Films with (010) faces: work function and surface energy

This table contains calculated values of work function and surface energy for 14 films with (010) faces. All calculations were done in the unnamed code using PBE.

\begin{tabular}{lrrrr}
\hline
crystal & crystal structure & film & work function (eV) & surface energy (J/m²) \\
\hline
TiSi(010) & Cmmm & 4.2 Å & 3.66 & 1.05 \\
Ni2AgAu(010) & C2/m & 6.9 Å & 4.64 & 1.17 \\
TiPtSi2(010) & Pmc2\_1 & 14.0 Å & 4.76 & 1.29 \\
ZrHfTiN3(010) & Imm2 & 9.0 Å & 2.35 & 1.36 \\
GaInN2(010) & R-3m & 7.9 Å & 4.51 & 1.38 \\
Al5NiCu4(010) & Cm & 6.1 Å & 4.63 & 1.39 \\
MnZnPd4(010) & P2\_1/m & 6.2 Å & 4.65 & 1.40 \\
ZrHfNbN3(010) & Imm2 & 9.0 Å & 2.46 & 1.41 \\
TiNbGe4(010) & Amm2 & 5.6 Å & 4.44 & 1.44 \\
NiPtSiGe(010) & Pmc2\_1 & 17.9 Å & 4.68 & 1.72 \\
TiVSi4(010) & Amm2 & 5.2 Å & 4.51 & 1.89 \\
WMoSi3Ge(010) & Amm2 & 4.6 Å & 4.37 & 2.00 \\
TiPtSi(010) & Pnma & 7.6 Å & 4.63 & 2.24 \\
Co5NiRu(010) & Cm & 5.1 Å & 4.45 & 2.42 \\
\hline
\end{tabular}

- The surface energy is highest for Co5NiRu(010) (2.42 J/m²) and lowest for TiSi(010) (1.05 J/m²).
- No clear relation between the work function and the surface energy can be seen in this table.
- The work function of TiNbGe4(010) is 4.44 eV and that of Co5NiRu(010) is 4.45 eV, almost equal. Their surface energies differ clearly, 1.44 J/m² against 2.42 J/m².